## Degree of spin polarisation near the Fermi level and density of states near the Fermi level of crystals that contain copper

Below you'll find the degree of spin polarisation near the Fermi level and density of states near the Fermi level of 19 crystals that contain copper. Everything was calculated in FLEUR MaX-R8.1 at the PW91 level. All structures had already been relaxed with PBEsol before these calculations.

\begin{tabular}{lrrr}
\hline
crystal & structure & degree of spin polarisation (\%) & DOS within 0.2 eV of the Fermi level (states/eV per atom) \\
\hline
CoCuPd & P-3m1 & 62.0 & 0.925 \\
CoNiCu & P3m1 & 66.8 & 1.043 \\
Co3Ni3Cu2 & P-4m2 & 73.8 & 1.267 \\
Fe2CoCu3Pt2 & Pmm2 & 60.0 & 0.700 \\
AlCoNiCu & I-4m2 & 63.0 & 1.190 \\
Co2Cu & I4/mcm & 70.5 & 1.087 \\
Al4CoCu2Ir & P4mm & 0.5 & 0.286 \\
Ni3Cu & I4/mmm & 65.9 & 1.188 \\
ZnCo3NiCu3 & P-6m2 & 53.4 & 0.813 \\
MnCu3 & Cmmm & 30.9 & 0.464 \\
AlCo3Cu4 & P3m1 & 43.7 & 0.586 \\
GdAl3Cu & I4mm & 16.6 & 0.283 \\
CoNiCu & Imm2 & 73.1 & 1.170 \\
Mn3CuO4 & R-3m & 54.1 & 0.481 \\
Co2NiCu & I4/mmm & 71.4 & 1.124 \\
CoCuPt & P6\_3/mmc & 74.3 & 1.238 \\
Fe2NiCu & R-3m & 43.0 & 0.848 \\
Co2NiCu & Cmmm & 71.2 & 1.122 \\
Nd2CuO4 & I4/mmm & 90.4 & 0.764 \\
\hline
\end{tabular}

The range of degree of spin polarisation near the Fermi level runs from 0.5 % for Al4CoCu2Ir up to 90.4 % for Nd2CuO4. Roughly speaking, crystals with a higher density of states near the Fermi level tend to have a higher degree of spin polarisation near the Fermi level too. AlCoNiCu and Nd2CuO4 don't follow the trend. The density of states near the Fermi level of AlCoNiCu is 1.190 states/eV per atom, that of Nd2CuO4 0.764 states/eV per atom, yet AlCoNiCu has the lower degree of spin polarisation near the Fermi level: 63.0 % against 90.4 %. Averaged over the 4 crystals that contain aluminium, degree of spin polarisation near the Fermi level comes to 31.0 %. For all the others it's 64.1 %. Keep in mind that some of these crystals exist only on paper, and calculations of this kind can't say whether every one of them can be made.